**Mean nearest-neighbour distance and density of crystals of three elements**

The following table covers 9 crystals of three elements. Their mean nearest-neighbour distance and density are not measured values but results of PET-MAD-S 1.6 calculations that I carried out with UPET. The mean atomic mass follows directly from the formula and does not depend on the calculations.

| crystal | mean atomic mass (u) | mean nearest-neighbour distance (Å) | density (g/cm³) |
|---|---|---|---|
| PdWSi (Fmm2) | 106 | 2.55 | 12.38 |
| CdSnAs2 (R-3m) | 95 | 2.83 | 6.98 |
| Ga2BiAs (P-4m2) | 106 | 2.57 | 6.45 |
| In2CdSe4 (spinel) | 94 | 2.68 | 5.87 |
| GeSn3Se4 (R3m) | 93 | 2.72 | 5.44 |
| Si2Ge3Pb (I-4m2) | 80 | 2.48 | 5.42 |
| Mg5CdTe6 (C2) | 83 | 2.92 | 5.09 |
| Si5Ge3Sn4 (Cm) | 69 | 2.47 | 4.30 |
| SbNO (I2_12_12_1) | 51 | 1.94 | 4.10 |

The table shows a general trend of higher densities in crystals with higher mean atomic masses. Ga2BiAs does not fit this tendency: its mean atomic mass is higher than that of CdSnAs2 (106 u against 95 u), yet its density is lower (6.45 g/cm³ against 6.98 g/cm³). Ga2BiAs has heavier atoms than CdSnAs2 but is still less dense, since each atom takes up more room (27.26 Å³ against 22.66 Å³).